## Calculated change in volume per atom and distance to the site's neighbours of gallium-doped crystals

We calculated the change in volume per atom and distance to the site's neighbours of 9 gallium-doped crystals with SevenNet-0 as implemented in SevenNet 0.13.0, and the table that follows reports the values obtained.

| crystal | crystal structure | defect | change in volume (%) | mean distance to neighbours (Å) |
|---|---|---|---|---|
| SiGe | P-6m2 | Ga-doped, cell of 32 atoms | 0.66 | 2.442 |
| MgZnO2 | R-3m | Ga-doped, cell of 28 atoms | 1.56 | 2.098 |
| Mg3PbTe2Se2 | R3m | Ga-doped, cell of 32 atoms | 0.05 | 2.889 |
| Mg2AlIN2 | I-4m2 | Ga-doped, cell of 30 atoms | 0.24 | 2.018 |
| Si3Ge3N8 | R3 | Ga-doped, cell of 28 atoms | 2.37 | 1.946 |
| Co13Pt3 | P-6m2 | Ga-doped, cell of 48 atoms | -0.44 | 2.586 |
| MgCdTe2 | R3m | Ga-doped, +0.75% biaxial strain in the (0001) plane, cell of 28 atoms | -0.28 | 2.749 |
| InCuSe2 | I-42d | Ga-doped, cell of 32 atoms | -1.50 | 2.491 |
| FeCo | CsCl type | Ga-doped, cell of 32 atoms | 1.10 | 2.471 |

Crystals with a larger change in volume per atom tend to have a smaller distance to the site's neighbours, although the trend is not strict. Not all crystals follow the trend, as Ga-doped Mg3PbTe2Se2 and Ga-doped InCuSe2 show. The change in volume per atom is larger for Ga-doped Mg3PbTe2Se2 (0.05 % versus -1.50 %), but the distance to the site's neighbours of Ga-doped Mg3PbTe2Se2, 2.889 Å, is larger than that of Ga-doped InCuSe2, 2.491 Å. The same kind of deviation also occurs for Ga-doped FeCo relative to Ga-doped Mg2AlIN2, where a larger change in volume per atom (1.10 % versus 0.24 %) is accompanied by a distance to the site's neighbours that is larger (2.471 Å versus 2.018 Å).